# A table of maximum instantaneous d-shell moment and band gap for crystals that contain magnesium

I ran PBEsol+DMFT calculations in w2dynamics for 8 crystals that contain magnesium, and the table below gives the maximum instantaneous d-shell moment and band gap that came out of them. The crystal structures themselves had been relaxed beforehand with PBEsol. DMFT describes the paramagnet at 600 K. The mean atomic mass follows from the formula of each crystal and is not one of the calculated results.

<table>
<tr><th>crystal</th><th>structure</th><th>mean atomic mass (u)</th><th>max. instantaneous moment of a d shell (μB)</th><th>band gap (eV)</th></tr>
<tr><td>MgVS2</td><td>C2/m</td><td>34.8</td><td>3.0</td><td>1.85</td></tr>
<tr><td>MgVSe2</td><td>C2/m</td><td>58.3</td><td>3.1</td><td>1.82</td></tr>
<tr><td>MgMoF6</td><td>R-3</td><td>29.3</td><td>2.1</td><td>1.02</td></tr>
<tr><td>Mg2NiTe3</td><td>P6_322</td><td>81.7</td><td>1.0</td><td>0.00</td></tr>
<tr><td>MgTiN2</td><td>I-42d</td><td>25.0</td><td>1.4</td><td>3.22</td></tr>
<tr><td>MgCo2Si</td><td>Heusler</td><td>42.6</td><td>1.3</td><td>0.00</td></tr>
<tr><td>MgVO2</td><td>C2/m</td><td>26.8</td><td>2.9</td><td>2.30</td></tr>
<tr><td>Mg2NbO3</td><td>P-3m1</td><td>31.6</td><td>1.5</td><td>0.00</td></tr>
</table>

With each step down the group for the one element that changes, the band gap decreases, as the series MgVO2 2.30 eV, MgVS2 1.85 eV, MgVSe2 1.82 eV shows. The mean atomic mass and the band gap broadly run against each other here, so that a higher mean atomic mass usually comes with a smaller band gap. An example that does not follow the pattern is MgVSe2, whose mean atomic mass of 58.3 u exceeds the 31.6 u of Mg2NbO3, while the band gap of MgVSe2 (1.82 eV) is larger than that of Mg2NbO3 (0.00 eV). MgVS2 is likewise out of line when set next to MgMoF6. It has the higher mean atomic mass of the two (34.8 u, against 29.3 u for MgMoF6), while its band gap of 1.85 eV is larger than the 1.02 eV found for MgMoF6. Averaged over the 3 crystals that contain vanadium, the band gap is 1.99 eV, compared with 0.85 eV for the rest.